### Calculated surface energy and mean nearest-neighbour distance of films with (100) faces

The surface energy and mean nearest-neighbour distance in this table belong to 17 films with (100) faces and result from calculations with PET-OMat-S in UPET.

| crystal | crystal structure | film | surface energy (J/m²) | mean nearest-neighbour distance (Å) |
|---|---|---|---|---|
| NaFeAs(100) | P4/nmm | 7.7 Å | 0.671 | 2.5145 |
| HfTiAg(100) | I4mm | 7.7 Å | 1.778 | 2.8276 |
| TiNbO4(100) | I-4m2 | 7.9 Å | 0.608 | 1.9184 |
| CaCo2Si2(100) | I4/mmm | 5.8 Å | 1.714 | 2.3976 |
| Si2GeC(100) | Pmn2_1 | 5.0 Å | 0.909 | 1.9942 |
| NiIr2Si6(100) | Immm | 5.9 Å | 1.317 | 2.3606 |
| SrZnPdSi2(100) | I-4m2 | 8.5 Å | 0.905 | 2.5950 |
| ScCu2PS2(100) | I4/mmm | 7.3 Å | 0.637 | 2.3376 |
| Rh2SiGe(100) | Pmn2_1 | 9.6 Å | 1.459 | 2.4058 |
| ZrCo2Si2(100) | I4/mmm | 3.7 Å | 2.265 | 2.3166 |
| CeFeCoP2(100) | I-4m2 | 5.6 Å | 1.679 | 2.3352 |
| YRu2Si2(100) | I4/mmm | 6.2 Å | 2.169 | 2.5092 |
| NiCu6(100) | C2/m | 4.2 Å | 1.649 | 2.4668 |
| Al2Ga2P3Cl3(100) | C2 | 10.2 Å | 0.386 | 2.3627 |
| Li3PS4(100) | I-42m | 8.4 Å | 0.466 | 2.1627 |
| Ca2Sb(100) | I4/mmm | 7.1 Å | 0.550 | 3.1986 |
| TiNi4W(100) | C2/m | 7.8 Å | 2.444 | 2.5145 |

Knowing the mean nearest-neighbour distance of a crystal here tells you little about its surface energy. The mean nearest-neighbour distance is largest for Ca2Sb(100), at 3.1986 Å, and smallest for TiNbO4(100), at 1.9184 Å.